For 9 films that contain silicon, the table gives the band gap, ionisation energy and electron affinity. These are calculated values, obtained with MS2 in GPAW. We did not relax the structures with the same method: that step had already been done with PBEsol.

| crystal | crystal structure | film | band gap (eV) | ionisation energy (eV) | electron affinity (eV) |
|---|---|---|---|---|---|
| CsRbSiI5Br(010) | Imm2 | 11.9 Å | 0.8 | 5.8 | 4.97 |
| Si2GeC(11-20) | P3m1 | 3.4 Å | 0.1 | 4.6 | 4.44 |
| Si4GeC(11-20) | P3m1 | 3.6 Å | 0.7 | 5.1 | 4.39 |
| SiO2(100) | rutile | 10.5 Å | 5.3 | 8.8 | 3.59 |
| SiGe(11-20) | R-3m | 7.9 Å, H-capped | 1.6 | 4.9 | 3.31 |
| SiGe3(11-20) | P3m1 | 5.9 Å, H-capped | 2.4 | 5.3 | 2.92 |
| Si3Ge(11-20) | R3m | 3.9 Å, H-capped | 2.6 | 5.4 | 2.75 |
| SiC(11-20) | wurtzite | 9.2 Å, H-capped | 3.2 | 5.3 | 2.15 |
| Cs2SiF6(110) | Fm-3m | 6.3 Å | 7.0 | 8.0 | 1.05 |

- The electron affinity is largest for CsRbSiI5Br(010), at 4.97 eV, and smallest for Cs2SiF6(110), at 1.05 eV.
- As a rule of thumb, a larger band gap goes with a smaller electron affinity in this table, with some exceptions.
- SiO2(100) and SiGe3(11-20) go against this. Although SiO2(100) has the larger band gap of the two (5.3 eV and 2.4 eV), its electron affinity of 3.59 eV is larger than the 2.92 eV of SiGe3(11-20).